Crystals that contain cadmium: density and band gap

Here are 6 crystals that contain cadmium. The columns show density and band gap. These are calculated values. The method is PBEsol, and the program is VASP. The mean atomic mass is known from the formula alone. The calculations do not produce it.

```
crystal	density (g/cm³)	mean atomic mass (u)	band gap (eV)
La3Cd2Hg (P-3m1)	8.153	140.36	0.000
ZnCdTe2 (R-3m)	7.241	108.25	0.000
MgZn2CdO4 (I4/mmm)	6.490	41.43	0.000
Cd4Si2GeSnN8 (P1)	6.461	50.58	1.060
Mg4Cd3Se3S4 (R3m)	3.799	57.11	1.203
Mg5CdTe5Se (Cm)	4.075	79.24	1.876
```

A similar density does not mean a similar band gap. MgZn2CdO4 has 6.490 g/cm³ and Cd4Si2GeSnN8 has 6.461 g/cm³. Yet their band gap values are 0.000 eV and 1.060 eV. A higher density mostly goes with a smaller band gap. The link is not strict.

An exception is Mg5CdTe5Se compared with Mg4Cd3Se3S4. Its density is higher: 4.075 g/cm³ versus 3.799 g/cm³. Its band gap is larger: 1.876 eV versus 1.203 eV. 3 of the crystals contain magnesium. Their mean band gap is 1.026 eV. For the others it is 0.353 eV.